Each row of the table corresponds to one of 16 films with (11-20) faces and gives its ionisation energy, mean nearest-neighbour distance and band gap. The values were calculated with PBEsol using the unnamed plane-wave code.

```
crystal,crystal structure,film,ionisation energy (eV),mean nearest-neighbour distance (Å),band gap (eV)
ScGaCu2O4(11-20),P-3m1,6.2 Å,4.6,1.85,1.058
HfCdO3(11-20),R3c,8.3 Å,6.3,2.04,2.201
BaNiO3(11-20),P6_3mc,8.4 Å,4.9,2.00,0.557
LiCuBrCl(11-20),P3m1,3.9 Å,5.2,2.26,2.523
La2MgMnO6(11-20),R-3,11.0 Å,5.4,1.98,1.280
Hg5Ge3Sn2S5(11-20),–,"9 Å, Sn at the surface",4.6,2.53,0.555
MgZnHgTe3(11-20),P3m1,9.0 Å,5.3,2.67,1.421
Hg5Te2Se2S(11-20),R3m,6.6 Å,5.2,2.62,0.715
ZnAl4As4Se(11-20),R3m,4.0 Å,5.6,2.38,1.901
GaAlN2(11-20),R3m,9.4 Å,5.7,1.86,2.040
ZnCdSeS(11-20),R3m,12.0 Å,5.7,2.39,1.433
GeSnTeSe(11-20),R3m,6.3 Å,4.6,2.64,0.334
Ge3TeSeS(11-20),P3m1,5.9 Å,4.8,2.48,0.539
Ga5AsP4(11-20),R3m,7.8 Å,5.3,2.34,1.065
Al2O3(11-20),R-3,7.2 Å,7.3,1.81,3.595
Ga2InB2Sb5(11-20),R3m,4.1 Å,5.0,2.38,1.019
```

Across the table, crystals with a higher ionisation energy tend to have a larger band gap as well, although the trend is not strict. One departure from this trend is ZnCdSeS(11-20): its ionisation energy of 5.7 eV is higher than that of LiCuBrCl(11-20) (5.2 eV), yet its band gap, 1.433 eV, is smaller than the 2.523 eV of LiCuBrCl(11-20). Among the crystals listed, the largest band gap belongs to Al2O3(11-20) (3.595 eV) and the smallest band gap to GeSnTeSe(11-20) (0.334 eV).